Values of mean nearest-neighbour distance, work function, density of states near the Fermi level and surface energy for films with (11-20) faces

The following table covers 11 films with (11-20) faces. It shows their calculated mean nearest-neighbour distance, work function, density of states near the Fermi level and surface energy, obtained with PBEsol in VASP.

```
crystal	crystal structure	film	mean nearest-neighbour distance (Å)	work function (eV)	DOS within 0.2 eV of the Fermi level (states/eV per atom)	surface energy (J/m²)
HfSn(11-20)	R-3m	9.6 Å	2.96	3.6	0.78	1.284
MnCrTe2(11-20)	P-3m1	8.2 Å	2.69	4.3	0.60	0.676
Al3CuPt(11-20)	P3m1	4.2 Å	2.50	4.7	0.38	1.424
Y2MgC2(11-20)	P-6m2	3.7 Å	2.36	3.1	0.55	0.902
InAgSe2(11-20)	R-3m	9.9 Å	2.69	4.7	0.35	0.576
CdSnBiSb(11-20)	R3m	7.0 Å	2.82	4.6	0.53	0.399
B3PN2(11-20)	P3m1	8.3 Å	1.59	4.6	0.04	0.587
CaSi2(11-20)	R-3m	7.6 Å	2.53	3.5	0.56	1.202
AgAu(11-20)	R-3m	4.3 Å	2.80	4.9	0.25	1.200
AlAg(11-20)	R-3m	10.2 Å	2.72	4.3	0.40	1.038
InBP2(11-20)	P3m1	5.4 Å	2.08	5.0	0.34	0.342
```

Of all the crystals here, InBP2(11-20) has the largest work function, with 5.0 eV. The smallest work function is found for Y2MgC2(11-20), with 3.1 eV. Sorting the rows by work function reveals a pattern. Crystals whose work function is larger tend to have a density of states near the Fermi level that is lower, though not in every case. HfSn(11-20) and Y2MgC2(11-20) go against this tendency. HfSn(11-20) has the larger work function of the two (3.6 eV and 3.1 eV), but its density of states near the Fermi level of 0.78 states/eV per atom is higher than that of Y2MgC2(11-20), which is 0.55 states/eV per atom.